### Calculated volume per atom and density for crystals of space group P3m1

All values in the table come from vdW-DF-C09 calculations in SIESTA 5.4.2, and they cover the volume per atom and density of 12 crystals of space group P3m1.

| crystal | volume per atom (Å³) | density (g/cm³) |
|---|---|---|
| TaMoN2 | 12.37 | 10.234 |
| Hf3SnSe5S3 | 23.93 | 6.624 |
| ZrHf3Se5S3 | 23.48 | 6.588 |
| GaGe2SbTe5 | 28.37 | 6.339 |
| Mo2SeS3 | 18.00 | 5.644 |
| GaIn7GeSe7 | 27.99 | 5.558 |
| In2SbP | 30.47 | 5.210 |
| Cd2SeS | 26.98 | 5.168 |
| ZnGeO2 | 14.02 | 5.035 |
| MgCdSe2 | 27.60 | 4.432 |
| Ge2SeS3 | 20.30 | 4.369 |
| Al2GaP2N | 17.26 | 3.200 |

In terms of density, the range runs from 3.200 g/cm³ for Al2GaP2N up to 10.234 g/cm³ for TaMoN2. For these crystals, the density does not follow the volume per atom in any obvious way. Mean atomic mass in u, divided by volume per atom in Å³, gives the density once you multiply by 1.6605 to convert to g/cm³. Calculations of this kind don't show whether all of these crystals can actually be made, and some of them exist only on paper.